### Table of minimum direct gaps for crystals of space group Cm

In this round I calculated minimum direct gaps for 9 crystals of space group Cm using GPAW 26.7.0 with r2SCAN, and I list the values here. I list the mean atomic mass for reference. It comes from the chemical formula, not from the calculations.

| crystal | minimum direct gap (eV) | mean atomic mass (u) |
|---|---|---|
| AlGaIn4Sb6 | 0.24 | 107.2 |
| Cs4As3Cl3 | 0.57 | 86.3 |
| Ti2WMoO8 | 0.87 | 42.0 |
| Sc2Sn2Se5 | 1.24 | 80.2 |
| NaLiY2Te4 | 1.39 | 89.8 |
| Zn6Se5S | 1.93 | 68.3 |
| Mg2GePbO4 | 2.02 | 49.1 |
| Y2Al3BN6 | 2.73 | 29.5 |
| HfTiO4 | 3.63 | 48.4 |

Broadly, a crystal with a higher mean atomic mass has a smaller minimum direct gap in these results. I note an exception in Zn6Se5S compared with Ti2WMoO8: its mean atomic mass is higher (68.3 u versus 42.0 u), while its minimum direct gap is larger (1.93 eV versus 0.87 eV). Of the crystals in the table, HfTiO4 has the largest minimum direct gap (3.63 eV) and AlGaIn4Sb6 the smallest minimum direct gap (0.24 eV). Although Mg2GePbO4 (49.1 u) and HfTiO4 (48.4 u) are nearly equal in mean atomic mass, they differ clearly in minimum direct gap, with 2.02 eV and 3.63 eV respectively.